Here we look at 8 crystals that contain oxygen. For each one, MACE-MPA-0 calculations in MACE 0.3.16 gave the maximum zone-centre phonon frequency without LO shift, shear modulus, elastic constant C12 and transverse speed of sound shown in the table.

```
crystal                    max. phonon at Γ, no LO shift (cm⁻¹)  shear modulus (GPa)  C12 (GPa)  transverse speed of sound (km/s)
Ba2TiTaO6 (Fm-3m)                                        625.19                   87       99.7                               3.5
Ce2CuO4 (I4/mmm)                                         491.18                   56      147.4                               2.8
PbZrO3 (cubic perovskite)                                522.46                   74       92.5                               3.1
Sc4ZnCdO8 (F-43m)                                        621.77                   58      118.4                               3.6
Zr7Pb2O16 (R-3)                                          712.95                   71      142.8                               3.3
Mg4SiGeO8 (P3m1)                                         894.31                   57       73.5                               4.1
Ba3HfTi2O9 (P-3m1)                                       744.66                   99       99.5                               3.8
InCuO2 (R-3m)                                            580.79                   32       64.6                               2.3
```

Where the maximum zone-centre phonon frequency without LO shift is higher, the transverse speed of sound is usually higher too. Sc4ZnCdO8 and Zr7Pb2O16 break the rule: Zr7Pb2O16 has a higher maximum zone-centre phonon frequency without LO shift (712.95 cm⁻¹ against 621.77 cm⁻¹) and still a lower transverse speed of sound (3.3 km/s against 3.6 km/s).